Listed here are 11 crystals that contain oxygen with their band gap, birefringence, Young's modulus and refractive index. The values were calculated with r2SCAN, using the unnamed plane-wave code.

| crystal | band gap (eV) | birefringence, extraordinary less ordinary index | Young's modulus (GPa) | long-wavelength refractive index |
|---|---|---|---|---|
| Al2O3 (R-3c) | 7.138 | −0.0089 | 407.6 | 1.7 |
| SiO2 (P3_221) | 6.598 | 0.0091 | 95.3 | 1.5 |
| SiO2 (P3_121) | 6.598 | 0.0091 | 94.4 | 1.5 |
| Al3GaO6 (R-3) | 5.734 | −0.0734 | 317.3 | 1.8 |
| HfO2 (P4_2/nmc) | 5.266 | −0.1113 | 174.5 | 2.2 |
| ScAlO3 (R3c) | 5.265 | −0.0585 | 277.7 | 2.0 |
| ZnSiO3 (R-3) | 4.720 | 0.0255 | 206.0 | 1.9 |
| ZrO2 (P4_2/nmc) | 4.598 | −0.1300 | 189.4 | 2.3 |
| NaNbO3 (R-3) | 4.573 | −0.3849 | 111.9 | 1.9 |
| Lu2O3 (P-3m1) | 4.521 | −0.0459 | 134.8 | 2.1 |
| LiNbO3 (R3c) | 4.006 | −0.0579 | 168.5 | 2.2 |

Within this set, knowing the Young's modulus of a crystal says little about its band gap. In this table the highest Young's modulus belongs to Al2O3 (407.6 GPa) and the lowest to SiO2 (P3_121) (94.4 GPa).